### Calculated values of ionisation energy and mean nearest-neighbour distance across sheets that contain selenium

The table below lists the calculated ionisation energy and mean nearest-neighbour distance of 10 sheets that contain selenium. All values were obtained with r2SCAN in VASP.

```json
[
  {"crystal": "GeSn2Se6", "ionisation energy (eV)": 6.2, "mean nearest-neighbour distance (Å)": 2.634},
  {"crystal": "HfSn2SeS5", "ionisation energy (eV)": 6.8, "mean nearest-neighbour distance (Å)": 2.567},
  {"crystal": "Pt3Se2S4", "ionisation energy (eV)": 6.4, "mean nearest-neighbour distance (Å)": 2.417},
  {"crystal": "Sb2Te2Se", "ionisation energy (eV)": 5.1, "mean nearest-neighbour distance (Å)": 2.991},
  {"crystal": "In2Sb4Te3Se6", "ionisation energy (eV)": 5.6, "mean nearest-neighbour distance (Å)": 2.811},
  {"crystal": "ZrSnSe3S", "ionisation energy (eV)": 6.3, "mean nearest-neighbour distance (Å)": 2.605},
  {"crystal": "HfTeSe", "ionisation energy (eV)": 5.0, "mean nearest-neighbour distance (Å)": 2.743},
  {"crystal": "ZrSe3", "ionisation energy (eV)": 5.7, "mean nearest-neighbour distance (Å)": 2.542},
  {"crystal": "SnAsSe", "ionisation energy (eV)": 6.1, "mean nearest-neighbour distance (Å)": 2.514},
  {"crystal": "Hf2TiSe6", "ionisation energy (eV)": 5.7, "mean nearest-neighbour distance (Å)": 2.612}
]
```

Crystals with a larger mean nearest-neighbour distance tend to have a lower ionisation energy. The trend does not hold for GeSn2Se6 and ZrSe3. Although the mean nearest-neighbour distance of GeSn2Se6, 2.634 Å, is larger than that of ZrSe3, 2.542 Å, its ionisation energy is higher, at 6.2 eV against 5.7 eV. Averaged over the 3 crystals that contain tellurium, the ionisation energy is 5.2 eV, compared with 6.2 eV for the remaining ones. The ionisation energy ranges from 5.0 eV for HfTeSe up to 6.8 eV for HfSn2SeS5.